Calculated volume per atom, density and band gap of crystals that contain gallium

Here we collect 6 crystals that contain gallium and their volume per atom, density and band gap. Every value was calculated with PBE, using GPAW.

| crystal | volume per atom (Å³) | density (g/cm³) | band gap (eV) |
|---|---|---|---|
| AlGaB2N4 (Amm2) | 8.5 | 4.3 | 3.1 |
| Sc2Ta2GaAs (F222) | 18.3 | 9.0 | 0.0 |
| GaBAs2 (P3m1) | 18.7 | 5.1 | 0.0 |
| AlGaIn2S6 (P-6m2) | 21.5 | 4.0 | 0.2 |
| NaGaSe2 (I4/mcm) | 23.9 | 4.4 | 1.6 |
| GaCuTeS (Pm) | 27.0 | 4.5 | 0.0 |

There is a rough trend that the density is lower where the band gap is larger. AlGaB2N4 and AlGaIn2S6 do not follow this. The band gap of AlGaB2N4 is larger (3.1 eV versus 0.2 eV), but its density of 4.3 g/cm³ is higher than the 4.0 g/cm³ of AlGaIn2S6. The band gaps from PBE typically fall short of the measured ones. Because PBE usually gives slightly larger volumes than measured, the densities here are likely slightly too low. A word of caution: some of these crystals exist only on paper, and calculations of this kind can't tell us which ones can be made.